**Poisson's ratio, transverse speed of sound, volume per atom and Young's modulus computed for crystals that contain silicon**

For 10 crystals that contain silicon, Poisson's ratio, transverse speed of sound, volume per atom and Young's modulus were computed at the PBE level with the unnamed plane-wave code, as listed below.

| crystal | Poisson's ratio | transverse speed of sound (km/s) | volume per atom (Å³) | Young's modulus (GPa) |
|---|---|---|---|---|
| Si3As4 (P-43m) | 0.23 | 3.1 | 22.079 | 94 |
| Si5Ge (C2/m) | 0.21 | 4.6 | 20.932 | 146 |
| Si5Ge (P3m1) | 0.21 | 4.6 | 20.931 | 146 |
| SnSiO4 (I-4) | 0.23 | 2.1 | 18.486 | 35 |
| HfTiSiGe (Pmma) | 0.36 | 2.1 | 16.989 | 98 |
| ZnSiO3 (Ibam) | 0.39 | 3.0 | 14.378 | 83 |
| Y2Si2O7 (P2_1/m) | 0.26 | 3.9 | 13.188 | 149 |
| Co3IrSi4 (R3) | 0.31 | 3.3 | 11.629 | 252 |
| MnAlNiSi (F-43m) | 0.30 | 3.8 | 11.445 | 227 |
| Si3N4 (Fd-3m) | 0.17 | 7.9 | 8.439 | 580 |

Of all entries, Si3As4 reaches the largest volume per atom (22.079 Å³), while Si3N4 has the smallest (8.439 Å³). Where the Young's modulus is higher, the volume per atom is usually smaller.

Compare Si5Ge (C2/m) with ZnSiO3: Young's modulus 146 GPa and 83 GPa, volume per atom 20.932 Å³ and 14.378 Å³. Here the higher Young's modulus comes with the larger volume per atom. The 3 crystals that contain germanium have a mean volume per atom of 19.617 Å³, the others one of 14.235 Å³.